The electronic permittivity and band gap of crystals that contain caesium from calculation

The following table reports calculated values of the electronic permittivity and band gap for 8 crystals that contain caesium, obtained at the r2SCAN+D3(BJ) level in the unnamed code. The structures had been optimised beforehand with r2SCAN, a different method from that of the present calculations.

| crystal | electronic relative permittivity | band gap (eV) |
|---|---|---|
| Cs4Sn4BrCl11 (Pm) | 3.4 | 3.37 |
| Cs3NbO8 (I-42m) | 2.8 | 3.38 |
| Cs2AsPH4O8 (Pm) | 2.4 | 5.11 |
| CsPH2O4 (P2_1/m) | 2.3 | 5.98 |
| Cs2Sn2Br5Cl (Pmc2_1) | 3.7 | 2.84 |
| Cs4Sn4Br5Cl7 (Pm) | 3.6 | 3.23 |
| CsSnCl3 (Pnma) | 3.4 | 3.47 |
| CsSnBr3 (Pnma) | 3.8 | 2.84 |

Taken together, the entries show the band gap falling as the electronic permittivity grows in most cases, so that a higher electronic permittivity mostly goes with a smaller band gap. A counterexample is provided by CsSnCl3, whose electronic permittivity is higher than that of Cs3NbO8 (3.4 against 2.8) while its band gap is larger (3.47 eV against 3.38 eV).